The following table gives elastic constant C11, maximum zone-centre phonon frequency without LO shift and Young's modulus for 7 crystals that contain manganese. These are calculated values, obtained with SevenNet at the SevenNet-l3i5 level.

\begin{tabular}{lrrrr}
\hline
crystal & structure & C11 (GPa) & max. phonon at Γ, no LO shift (cm⁻¹) & Young's modulus (GPa) \\
\hline
MnNi3N & P4/mmm & 269.1 & 544.2 & 139.51 \\
MnAg3 & Cu3Au type & 121.9 & 154.4 & 66.22 \\
MnCr4FeB4 & P4/m & 443.7 & 636.0 & 370.98 \\
BaMnCoAs2 & I-4m2 & 96.2 & 231.1 & 60.68 \\
TiMnPb2O6 & P4/mmm & 235.5 & 646.9 & 201.21 \\
MnFeCo3Ni3 & P4mm & 182.9 & 256.6 & 199.62 \\
MnPtSb & half-Heusler & 124.7 & 168.3 & 59.72 \\
\hline
\end{tabular}

The Young's modulus ranges from 59.72 GPa for MnPtSb to 370.98 GPa for MnCr4FeB4. On the whole, crystals with a higher maximum zone-centre phonon frequency without LO shift also have a higher Young's modulus. This does not hold for every pair. MnNi3N has the higher maximum zone-centre phonon frequency without LO shift (544.2 cm⁻¹ against 256.6 cm⁻¹ for MnFeCo3Ni3), yet its Young's modulus is lower: 139.51 GPa against 199.62 GPa. Calculations of this kind do not show whether all of these crystals can be made, and some exist only on paper.